The table below lists formation energy and mean nearest-neighbour distance for 16 crystals that contain germanium, calculated with PBEsol in VASP. The mean atomic mass in the table is not a result of the calculations. It follows directly from the chemical formula.

```
crystal,formation energy (eV/atom),mean nearest-neighbour distance (Å),mean atomic mass (u)
La2Zn6Ge3 (P-62m),-0.48,2.624,80.73
CuGeAsSe (R3m),-0.13,2.363,72.52
Pd8SiGe3 (P-6m2),-0.47,2.544,91.44
CoNi2RuGe4 (Pm),-0.33,2.357,70.99
La2Ni4SiGe3 (Amm2),-0.76,2.491,75.86
Ge2SnSe3 (P4/mmm),-0.28,2.799,83.48
CoNi2AgGe4 (Pm),-0.18,2.360,71.84
Ti2SiGe3 (P3m1),0.38,2.283,56.95
Si7Ge2Sn7 (P3m1),0.15,2.523,73.30
ZnCdGeO3 (P3m1),-1.05,1.996,49.74
Ge5C3 (P3m1),0.48,2.035,49.90
Ir4SiGe (P-6m2),-0.18,2.511,144.93
Ti2GeSnS6 (P4/mmm),-0.57,2.515,47.94
Li2La2Si2Ge (Cmc2_1),-0.67,2.705,60.07
TaAlGe2O6 (Fm-3m),-2.03,2.043,44.92
LaCuGe (P6_3/mmc),-0.67,2.709,91.70
```

As a tendency, the crystals whose mean nearest-neighbour distance is larger also show a higher mean atomic mass. One departure from this concerns Ti2GeSnS6 and CoNi2RuGe4. Although the mean nearest-neighbour distance of Ti2GeSnS6 is larger, at 2.515 Å against 2.357 Å, its mean atomic mass is lower, at 47.94 u against 70.99 u. Of all entries, Ge2SnSe3 has the largest mean nearest-neighbour distance (2.799 Å) and ZnCdGeO3 the smallest (1.996 Å). A nearly equal mean nearest-neighbour distance (2.491 Å for La2Ni4SiGe3, 2.511 Å for Ir4SiGe) does not bring an equal mean atomic mass here: the values are 75.86 u and 144.93 u.